This table gathers calculated density of states near the Fermi level and surface energy for 11 films with (11-20) faces that contain carbon. The calculations were done in VASP with PBE.

| crystal | crystal structure | film | DOS within 0.2 eV of the Fermi level (states/eV per atom) | surface energy (J/m²) |
|---|---|---|---|---|
| WMoC(11-20) | R3m | 7.5 Å | 0.7 | 3.2 |
| Ti3WC4(11-20) | R-3m | 6.1 Å | 0.4 | 3.2 |
| HfNb2VC4(11-20) | R3m | 6.3 Å | 0.5 | 3.0 |
| Ta2Nb2CN3(11-20) | P3m1 | 4.5 Å | 0.8 | 2.9 |
| Hf2Ti2CN3(11-20) | R-3m | 6.3 Å | 0.5 | 2.8 |
| NbMoCN(11-20) | P6_3mc | 5.9 Å | 0.5 | 2.8 |
| NbVCN(11-20) | P3m1 | 4.4 Å | 0.8 | 2.6 |
| NbMo2CN2(11-20) | P3m1 | 5.8 Å | 0.6 | 2.6 |
| ZrTiCS(11-20) | R3m | 10.0 Å | 0.4 | 1.9 |
| Ta2SeC(11-20) | P-6m2 | 4.8 Å | 0.6 | 1.7 |
| Al4SiC2(11-20) | R-3m | 5.3 Å | 0.1 | 1.2 |

We see no clear link between the density of states near the Fermi level and the surface energy among these crystals.